## Point defects in crystals that contain tin: change in volume per atom and distance to the site's neighbours

Below, 18 point defects in crystals that contain tin are listed together with their change in volume per atom and distance to the site's neighbours. All values were obtained from calculations with r2SCAN in VASP.

```
crystal	crystal structure	defect	change in volume (%)	mean distance to neighbours (Å)
Si2Sn	Cm	25% C	-12.751	2.17
SnS2	Fd-3m	25% Au	-2.491	2.50
GeSn3O8	Cmmm	Ga-doped, cell of 24 atoms	-1.676	2.00
Si5Sn3	P3m1	8.33% Al	-1.274	2.47
GeSn	P-3m1	25% P	-1.163	2.54
MgSn2Pb3Se6	P3m1	11.1% Sb	-0.344	2.95
ZnSnSb2	I-42d	In-doped, cell of 32 atoms	-0.334	2.82
PbSnS2	P4/mmm	Bi-doped, cell of 32 atoms	-0.299	2.88
Si3Sn2	R3m	5.56% P	-0.246	2.52
Si5Ge4Sn3	P3m1	As-doped, cell of 36 atoms	0.238	2.51
Si3Sn	P-4m2	Bi-doped, cell of 32 atoms	0.420	2.67
CuPd2Sn	P4/mmm	12.5% Pb	0.793	2.84
TiSnPb2O6	R3m	Bi-doped, cell of 30 atoms	1.824	2.21
CdSnAs2	P-4m2	Bi-doped, cell of 32 atoms	1.928	2.88
SiGeSn2	P-4m2	12.5% Sb	2.266	2.85
Mg4Si2GeSnN8	P1	Sb-doped, cell of 32 atoms	4.065	2.08
Si2SnN4	P2_1/m	Sb-doped, cell of 28 atoms	4.380	2.01
Zn4GeSnO8	F-43m	Bi-doped, cell of 28 atoms	7.844	2.32
```

The change in volume per atom and the distance to the site's neighbours vary largely independently of each other in the table. Among the crystals listed, Bi-doped Zn4GeSnO8 has the largest change in volume per atom, at 7.844 %, and Si2Sn with 25% C the smallest, at -12.751 %.